Using SIESTA 5.4.2 with PBE, densities of states near the Fermi level were calculated for 9 crystals that contain barium. The table gives the results. All calculations start from structures relaxed with PBEsol. No calculation lies behind the mean atomic mass. It is fixed by the composition in the formula.

```json
[
  {"crystal": "BaNbPt4 (F-43m)", "mean atomic mass (u)": 168.43, "DOS within 0.2 eV of the Fermi level (states/eV per atom)": 1.18},
  {"crystal": "BaNi4Si2Pb (P-6m2)", "mean atomic mass (u)": 79.43, "DOS within 0.2 eV of the Fermi level (states/eV per atom)": 0.70},
  {"crystal": "BaMnWSiO6 (F-43m)", "mean atomic mass (u)": 50.02, "DOS within 0.2 eV of the Fermi level (states/eV per atom)": 0.42},
  {"crystal": "Ba2MnFeO6 (P4/mmm)", "mean atomic mass (u)": 48.14, "DOS within 0.2 eV of the Fermi level (states/eV per atom)": 0.28},
  {"crystal": "BaMnAu2 (P4/mmm)", "mean atomic mass (u)": 146.55, "DOS within 0.2 eV of the Fermi level (states/eV per atom)": 0.65},
  {"crystal": "Ba2SrIrO6 (Fm-3m)", "mean atomic mass (u)": 65.05, "DOS within 0.2 eV of the Fermi level (states/eV per atom)": 0.37},
  {"crystal": "BaGa2H2 (P-3m1)", "mean atomic mass (u)": 55.76, "DOS within 0.2 eV of the Fermi level (states/eV per atom)": 0.05},
  {"crystal": "BaLaMg4 (F-43m)", "mean atomic mass (u)": 62.24, "DOS within 0.2 eV of the Fermi level (states/eV per atom)": 0.91},
  {"crystal": "BaSi2 (P6/mmm)", "mean atomic mass (u)": 64.50, "DOS within 0.2 eV of the Fermi level (states/eV per atom)": 0.58}
]
```

Broadly, where the density of states near the Fermi level is higher, the mean atomic mass is higher too. Compare BaLaMg4 with BaMnAu2. The density of states near the Fermi level of BaLaMg4 is 0.91 states/eV per atom, that of BaMnAu2 0.65 states/eV per atom, and yet the mean atomic mass of BaLaMg4 (62.24 u) is lower than that of BaMnAu2 (146.55 u). Mean density of states near the Fermi level: 0.36 states/eV per atom for the 3 crystals that contain oxygen, 0.68 states/eV per atom for all others.